The table summarizes HSE06 results from VASP 6.6.1 for the volume per atom and formation energy of 9 crystals that contain phosphorus. The mean atomic mass is not a calculated result but follows directly from the chemical formula.

| crystal | structure | volume per atom (Å³) | mean atomic mass (u) | formation energy (eV/atom) |
|---|---|---|---|---|
| ZnAlPSe | R3m | 21.625 | 51 | -0.78 |
| Al2Ga4As3P3 | P3m1 | 21.604 | 54 | -0.53 |
| LiIn3P2Te2 | P-4m2 | 28.945 | 84 | -0.53 |
| GaInAsP | Pmm2 | 24.158 | 73 | -0.39 |
| GaIn6P7 | R3 | 24.789 | 70 | -0.34 |
| Mg3BeGe4P8 | C2 | 20.822 | 39 | -0.33 |
| Mg2SiPbP4 | I-4 | 23.354 | 51 | -0.32 |
| Cu2AgPSe4 | I-42m | 22.056 | 73 | -0.26 |
| ZnSnAsP | P-4 | 24.060 | 72 | -0.26 |

At one end of the range sits LiIn3P2Te2, with a volume per atom of 28.945 Å³. At the other end is Mg3BeGe4P8, with 20.822 Å³. There is a general trend for the mean atomic mass to be higher where the volume per atom is larger. GaIn6P7 does not fit this tendency: its volume per atom is larger than that of Cu2AgPSe4 (24.789 Å³ against 22.056 Å³), yet its mean atomic mass is lower (70 u against 73 u). Taken as a group, the 3 crystals that contain indium show a mean volume per atom of 25.964 Å³. For the remaining crystals the mean is 22.253 Å³.